## Data: electron affinity, minimum direct gap and ionisation energy of films that contain gallium

The following 10 films that contain gallium are listed with their electron affinity, minimum direct gap and ionisation energy, as calculated in GPAW with PBE.

```
crystal,crystal structure,film,electron affinity (eV),minimum direct gap (eV),ionisation energy (eV)
AlGaIn2Sb4(010),Cm,6.8 Å,4.46,0.531,4.697
GaInAsP(11-20),R3m,6.2 Å,4.48,0.856,5.077
AlGaIn2As4(010),Cm,10.5 Å,4.13,0.876,5.002
Al3Ga2Sb3As2(010),Cm,8.5 Å,3.99,0.929,4.909
GaAs(110),zinc blende,6.1 Å,4.66,0.971,5.025
LiGaAsI(11-20),R3m,12.4 Å,3.93,1.099,5.034
GaCuAsCl(010),Cc,7.9 Å,3.74,1.213,4.900
Ga4Se5S(010),–,"12 Å, S at the surface",4.23,1.295,5.521
GaAlAs2(11-20),P3m1,8.1 Å,3.77,1.680,5.349
Al2GaIn2As5(010),Cm,4.2 Å,3.62,1.776,5.337
```

Crystals with a larger minimum direct gap mostly have a smaller electron affinity. Compare GaAs(110) and AlGaIn2Sb4(010): minimum direct gap 0.971 eV against 0.531 eV, electron affinity 4.66 eV against 4.46 eV. Here the larger minimum direct gap comes with an electron affinity that is larger. Likewise, Ga4Se5S(010) has a larger minimum direct gap than Al3Ga2Sb3As2(010) (1.295 eV against 0.929 eV) and still a larger electron affinity (4.23 eV against 3.99 eV).